Below are 15 crystals that contain vanadium. Their net spin moments per atom were calculated with r2SCAN. The program was GPAW. The crystal structures were relaxed beforehand with PBE+D3(BJ). The column with the mean atomic mass needs no calculation. The formula determines it.

```
crystal    structure  mean atomic mass (u)  net moment per atom (μB)
VSeS           P-6m2                 53.99                     0.308
VReS4          P-3m1                 60.90                     0.166
V2SeS3          P3m1                 46.17                     0.307
VW3SeS7         P3m1                 75.49                     0.077
VTe2       CdI2 type                102.05                     0.430
VWMo2S8         P3m1                 56.93                     0.076
VMoS4          P-6m2                 45.86                     0.155
Ti2VSnSe8      P-3m1                 74.76                     0.093
V2AsPS6           Cm                 40.01                     0.400
ZrVS4          P-3m1                 45.07                     0.172
VAlSe4          P2/m                 65.63                     0.081
HfVSe4          P2/m                 90.89                     0.193
NbVSe4         P-6m2                 76.62                     0.155
VBr2       CdI2 type                 70.25                     1.000
Hf2VSnSe8      P-3m1                 96.53                     0.092
```

No crystal in the table has a net spin moment per atom above that of VBr2, which is 1.000 μB. No crystal has one below that of VWMo2S8, which is 0.076 μB. There is no clear link between the net spin moment per atom and the mean atomic mass in this set.